The table below gives the elastic constant C11, Poisson's ratio, bulk modulus and volume per atom of 18 crystals that contain ruthenium, calculated with LDA in GPAW.

| crystal | structure | C11 (GPa) | Poisson's ratio | bulk modulus (GPa) | volume per atom (Å³) |
|---|---|---|---|---|---|
| Ni3Ru | Cu3Au type | 380.8 | 0.318 | 283 | 10.821 |
| CoRuSi2 | P4/mmm | 404.6 | 0.348 | 266 | 11.245 |
| Al2CoRu | P4/mmm | 335.5 | 0.265 | 216 | 12.021 |
| RuSi | CsCl type | 552.4 | 0.315 | 286 | 12.160 |
| Ga2NiRu | P4/mmm | 301.1 | 0.323 | 217 | 12.369 |
| RuSi | P2_13 | 335.8 | 0.297 | 237 | 12.720 |
| AlRu | CsCl type | 355.7 | 0.281 | 231 | 12.914 |
| GaRu | CsCl type | 355.3 | 0.310 | 246 | 13.098 |
| RuGe | CsCl type | 458.3 | 0.349 | 251 | 13.199 |
| RuGe | P2_13 | 282.1 | 0.309 | 207 | 13.798 |
| Pd3Ru | Cu3Au type | 346.2 | 0.323 | 259 | 13.861 |
| TiTaRuW | F-43m | 413.5 | 0.346 | 261 | 14.899 |
| TaRuWMo | F-43m | 469.2 | 0.320 | 300 | 15.088 |
| TaRuW2 | F-43m | 473.2 | 0.319 | 308 | 15.226 |
| ScRu | CsCl type | 277.1 | 0.341 | 168 | 15.386 |
| TaNbRuW | F-43m | 481.9 | 0.305 | 275 | 15.465 |
| HfRu | CsCl type | 415.7 | 0.300 | 227 | 16.104 |
| ZrRu | CsCl type | 365.8 | 0.323 | 209 | 16.420 |

In terms of bulk modulus, TaRuW2 (308 GPa) and ScRu (168 GPa) mark the two ends of the range. There is a general tendency for the bulk modulus to be higher where the elastic constant C11 is higher, although the pattern is not strict. An exception is HfRu compared with Pd3Ru: although the elastic constant C11 of HfRu is higher (415.7 GPa against 346.2 GPa), its bulk modulus is lower (227 GPa against 259 GPa). The 4 crystals that contain tantalum have a mean bulk modulus of 286 GPa, against 236 GPa for the rest.